## A table of crystals that contain phosphorus and their transverse speed of sound, formation energy and elastic constant C44

For a first look at crystals that contain phosphorus, the table shows the transverse speed of sound, formation energy and elastic constant C44 of 6 of them, as calculated with SCAN in VASP 6.6.1.

```
crystal,transverse speed of sound (km/s),formation energy (eV/atom),C44 (GPa)
GaB3P4 (P-43m),5.9,-0.27,141.03
Al4As3P (P-43m),3.7,-0.63,60.45
Al3BiSbP (P3m1),2.7,-0.20,28.91
Al2GaAsP2 (I-4m2),3.9,-0.59,66.44
Al2BAsP2 (I-4m2),4.5,-0.34,71.58
Al2InAsP2 (I-4m2),3.0,-0.55,28.68
```

Of all the crystals in the table, GaB3P4 has the highest elastic constant C44, 141.03 GPa, and Al2InAsP2 has the lowest, 28.68 GPa. There is a tendency here: a higher transverse speed of sound usually goes along with a higher elastic constant C44. The trend is not followed by Al2InAsP2 and Al3BiSbP. The transverse speed of sound of Al2InAsP2 is higher (3.0 km/s, against 2.7 km/s for Al3BiSbP), while the elastic constant C44 of Al2InAsP2, at 28.68 GPa, is lower than the 28.91 GPa of Al3BiSbP.